Table of elastic constant C12, elastic constant C44, Young's modulus and lattice parameter a for crystals of space group Fm-3m that contain chlorine

Here are 12 crystals of space group Fm-3m that contain chlorine. The elastic constant C12, elastic constant C44, Young's modulus and lattice parameter a in each row come from PBEsol calculations run in VASP.

```
crystal	C12 (GPa)	C44 (GPa)	Young's modulus (GPa)	a (Å)
Cs2LiGaCl6	19.6	18	33.3	10.0245
Cs2NaBiCl6	8.8	7	26.1	10.7999
K2InAgCl6	22.1	6	25.1	10.2639
Tl2PtCl6	15.3	11	24.5	9.6852
MgAg6Cl8	38.2	6	23.6	10.8485
Cs2AlInCl6	11.1	5	23.6	10.5981
K2WCl6	13.4	11	21.8	9.6822
Rb2WCl6	11.1	10	19.8	9.8424
Rb2SeCl6	9.9	9	19.5	9.9677
Rb2ZrCl6	9.5	8	17.4	10.1025
Cs2PdCl6	8.2	8	16.9	10.1701
Cs2WCl6	9.2	8	16.4	10.1323
```

The lattice parameter a ranges from 9.6822 Å for K2WCl6 up to 10.8485 Å for MgAg6Cl8. Crystals with a larger lattice parameter a mostly have a lower elastic constant C44. Rb2WCl6 and Cs2LiGaCl6 are one counterexample. The lattice parameter a of Cs2LiGaCl6 (10.0245 Å) is larger than that of Rb2WCl6 (9.8424 Å), but the elastic constant C44 of Cs2LiGaCl6 (18 GPa) is higher than that of Rb2WCl6 (10 GPa). In K2WCl6 9.6822 Å, Rb2WCl6 9.8424 Å, Cs2WCl6 10.1323 Å, one element moves down its group and the lattice parameter a increases step by step. If we group by whether the crystals contain tungsten, the 3 that do average 9.8856 Å in lattice parameter a, and the others 10.2734 Å.